Here are the calculated Poisson's ratio, density, Young's modulus and bulk modulus of 9 crystals of space group P-4m2 that contain molybdenum. Method: SevenNet-0, run in SevenNet.

```json
[
  {"crystal": "Al2WMo5", "Poisson's ratio": 0.334, "density (g/cm³)": 9.643, "Young's modulus (GPa)": 246, "bulk modulus (GPa)": 247.26},
  {"crystal": "La2FeMoSi2", "Poisson's ratio": 0.337, "density (g/cm³)": 6.237, "Young's modulus (GPa)": 65, "bulk modulus (GPa)": 66.63},
  {"crystal": "Re2WMo5", "Poisson's ratio": 0.386, "density (g/cm³)": 13.552, "Young's modulus (GPa)": 221, "bulk modulus (GPa)": 321.44},
  {"crystal": "Nb5Pt2Mo", "Poisson's ratio": 0.400, "density (g/cm³)": 11.385, "Young's modulus (GPa)": 126, "bulk modulus (GPa)": 209.48},
  {"crystal": "MoSiC2", "Poisson's ratio": 0.408, "density (g/cm³)": 5.295, "Young's modulus (GPa)": 103, "bulk modulus (GPa)": 187.60},
  {"crystal": "VAl2Mo5", "Poisson's ratio": 0.338, "density (g/cm³)": 7.994, "Young's modulus (GPa)": 212, "bulk modulus (GPa)": 218.14},
  {"crystal": "NbPt2Mo5", "Poisson's ratio": 0.401, "density (g/cm³)": 12.347, "Young's modulus (GPa)": 145, "bulk modulus (GPa)": 244.23},
  {"crystal": "Ca2FeMoSi2", "Poisson's ratio": 0.239, "density (g/cm³)": 3.872, "Young's modulus (GPa)": 67, "bulk modulus (GPa)": 43.00},
  {"crystal": "Al2RuMo5", "Poisson's ratio": 0.357, "density (g/cm³)": 8.627, "Young's modulus (GPa)": 206, "bulk modulus (GPa)": 240.83}
]
```

The density and the bulk modulus mostly go together: a higher density usually means a higher bulk modulus. Nb5Pt2Mo is an exception. Its density is higher than that of Al2RuMo5 (11.385 g/cm³ against 8.627 g/cm³), but its bulk modulus is lower (209.48 GPa against 240.83 GPa). Of all crystals here, Re2WMo5 has the highest density (13.552 g/cm³) and Ca2FeMoSi2 the lowest density (3.872 g/cm³).